**Volume per atom and density computed for crystals of space group P6/mmm**

Calculated values of volume per atom and density for 11 crystals of space group P6/mmm follow. Method: PBEsol+D4, program: VASP 6.6.1. Mean atomic mass needs no calculation. The formula fixes it.

\begin{tabular}{lrrr}
\hline
crystal & volume per atom (Å³) & density (g/cm³) & mean atomic mass (u) \\
\hline
TiB2 & 8.24 & 4.7 & 23.2 \\
MgB2 & 9.31 & 2.7 & 15.3 \\
HfB2 & 9.60 & 11.5 & 66.7 \\
ZrB2 & 9.95 & 6.3 & 37.6 \\
CeRh3B2 & 12.77 & 10.2 & 78.4 \\
Si & 14.42 & 3.2 & 28.1 \\
ScSi2 & 16.07 & 3.5 & 33.7 \\
Ti & 16.26 & 4.9 & 47.9 \\
Hf & 21.16 & 14.0 & 178.5 \\
SiTe & 22.72 & 5.7 & 77.8 \\
TlBi2 & 29.65 & 11.6 & 207.4 \\
\hline
\end{tabular}

TlBi2 has the largest volume per atom in the table, 29.65 Å³, and TiB2 the smallest, 8.24 Å³. A larger volume per atom tends to go with a higher mean atomic mass in this set.

The trend breaks for Si and HfB2. Although the volume per atom of Si is larger, at 14.42 Å³ against 9.60 Å³, its mean atomic mass of 28.1 u is lower than the 66.7 u of HfB2. Ti is another exception. Its volume per atom is larger than that of CeRh3B2 (16.26 Å³ against 12.77 Å³), yet its mean atomic mass is lower than that of CeRh3B2 (47.9 u against 78.4 u). Averaged over the 5 crystals that contain boron, the volume per atom is 9.97 Å³. The remaining entries average 20.05 Å³.